**Fermi velocity and formation energy across crystals of three elements**

Below are Fermi velocity and formation energy of 9 crystals of three elements. The values come from PBE calculations run in CP2K 2026.2.

```
crystal           mean Fermi velocity (×10⁵ m/s)  formation energy (eV/atom)
ZnCuO2 (P-4m2)                              2.29                      −0.895
HfMoSi (P3m1)                               3.91                      −0.102
Ti2SiN (R-3m)                               3.98                      −1.151
LaNi2Si (R-3m)                              4.19                      −0.623
LuNbC2 (R-3m)                               5.17                      −0.602
WGeC2 (P3m1)                                5.37                       0.597
TiTaB2 (R-3m)                               6.67                      −0.549
Zn2PdPt (P4/mmm)                            7.70                      −0.527
ZrTaN2 (P4/mmm)                             9.02                      −1.345
```

Formation energy is highest for WGeC2, at 0.597 eV/atom, and lowest for ZrTaN2, at −1.345 eV/atom. Formation energy and Fermi velocity show no clear relation in this table.